Calculated with PBE in Quantum ESPRESSO 7.5: maximum shift of a host atom and maximum gap near the Fermi level for 12 point defects in crystals that contain barium.

| crystal | crystal structure | defect | max. shift of a host atom (Å) | max. gap near the Fermi level (eV) |
|---|---|---|---|---|
| BaBrCl | P4/nmm | Br interstitial, cell of 25 atoms | 1.310 | 3.57 |
| BaSrTi2O6 | R3m | Sr interstitial, cell of 31 atoms | 1.113 | 2.17 |
| BaO2 | I4/mmm | O interstitial, cell of 25 atoms | 0.631 | 2.68 |
| BaTiO3 | Amm2 | Ti vacancy, cell of 29 atoms | 0.403 | 2.52 |
| BaCaTi2O6 | P4mm | O vacancy (site 3 of 4), cell of 29 atoms | 0.363 | 1.52 |
| Ba3SrO4 | Pm-3m | Sr vacancy, cell of 31 atoms | 0.305 | 2.73 |
| BaHfS3 | cubic perovskite | Hf vacancy, cell of 39 atoms | 0.245 | 0.92 |
| Ba2YNbO6 | Fm-3m | Y-on-Ba antisite, cell of 30 atoms | 0.188 | 2.95 |
| BaZrO3 | I4/mcm | Ba vacancy, cell of 29 atoms | 0.168 | 3.18 |
| BaSnO3 | Cmmm | O vacancy (site 2 of 2), −1.2% biaxial strain in the (110) plane, cell of 29 atoms | 0.164 | 0.60 |
| Ba3ZrSnO7 | I4mm | Ba vacancy (site 1 of 3), cell of 23 atoms | 0.111 | 2.61 |
| Ba2MgWO6 | Fm-3m | Ba vacancy, cell of 29 atoms | 0.097 | 2.78 |

The largest maximum shift of a host atom belongs to the Br interstitial in BaBrCl (1.310 Å), the smallest maximum shift of a host atom to the Ba vacancy in Ba2MgWO6 (0.097 Å). Between maximum shift of a host atom and maximum gap near the Fermi level the table shows no evident link.